### Crystals of three elements compared by transverse speed of sound, elastic constant C44, Poisson's ratio and longitudinal speed of sound

Here we collect calculated values of the transverse speed of sound, elastic constant C44, Poisson's ratio and longitudinal speed of sound for 11 crystals of three elements. Every value comes from PET-OMat-S+D3(BJ) calculations run in UPET.

| crystal | structure | transverse speed of sound (km/s) | C44 (GPa) | Poisson's ratio | longitudinal speed of sound (km/s) |
|---|---|---|---|---|---|
| Y2In3N5 | R-3m | 3.48 | 79 | 0.27 | 6.212 |
| Hg2TeS | P3m1 | 1.08 | 7 | 0.41 | 2.712 |
| LuNiP | half-Heusler | 2.85 | 66 | 0.27 | 5.109 |
| KMnF3 | cubic perovskite | 2.99 | 24 | 0.30 | 5.615 |
| Lu2CdS4 | spinel | 2.01 | 34 | 0.35 | 4.197 |
| Mg2TeS | P3m1 | 1.99 | 11 | 0.37 | 4.403 |
| B2SbAs | P3m1 | 4.11 | 82 | 0.17 | 6.527 |
| Zn6TeS5 | P31m | 2.54 | 24 | 0.32 | 4.889 |
| GaInP2 | P3m1 | 2.88 | 32 | 0.28 | 5.178 |
| Ga3InN4 | P-4m2 | 3.76 | 121 | 0.26 | 6.640 |
| Si3Ge3N8 | R-3m | 6.20 | 184 | 0.19 | 10.018 |

As a general trend, a crystal with a higher Poisson's ratio tends to have a lower elastic constant C44. One case running against this is Lu2CdS4, whose Poisson's ratio (0.35) exceeds that of KMnF3 (0.30) while its elastic constant C44 (34 GPa) is higher than that of KMnF3 (24 GPa). The mean elastic constant C44 is 128 GPa among the 3 crystals that contain nitrogen and 35 GPa among those that do not. Of the crystals listed, Si3Ge3N8 has the highest elastic constant C44 (184 GPa) and Hg2TeS the lowest (7 GPa).